## Calculated effective electron mass, volume per atom and band gap for crystals of space group Cm

The table below lists the effective electron mass, volume per atom and band gap of 13 crystals of space group Cm, all calculated with r2SCAN in VASP.

```
crystal,electron mass (mₑ),volume per atom (Å³),band gap (eV)
YAlO3,0.790,12.3,2.817
MgCd2HgTe2S2,0.125,29.6,0.479
GaIn4BN6,0.112,12.7,0.931
HfGa2MoO8,2.151,12.6,1.895
Al5InN6,0.300,11.2,3.187
ZnCd2HgS4,0.132,24.0,1.210
Y2AlIn3N6,0.121,12.9,0.927
ScNb2AlO8,1.157,12.8,3.735
ScZn2Al3O8,0.408,10.2,3.472
Al8In2Sb4AsP5,0.368,25.0,0.787
CsGeBrCl2,0.234,33.6,1.693
Ga3InO6,0.244,11.7,2.256
CaZn3O4,0.252,13.2,1.788
```

The effective electron mass is largest for HfGa2MoO8, at 2.151 mₑ, and smallest for GaIn4BN6, at 0.112 mₑ. In most cases, the crystal with the larger effective electron mass also has the larger band gap. The tendency does not hold for Al8In2Sb4AsP5 and CsGeBrCl2. The effective electron mass of Al8In2Sb4AsP5 is larger, 0.368 mₑ against 0.234 mₑ, but its band gap, 0.787 eV, is smaller than that of CsGeBrCl2, 1.693 eV.

Whether all of these crystals can be made is not something these calculations can show, and some of them exist only on paper.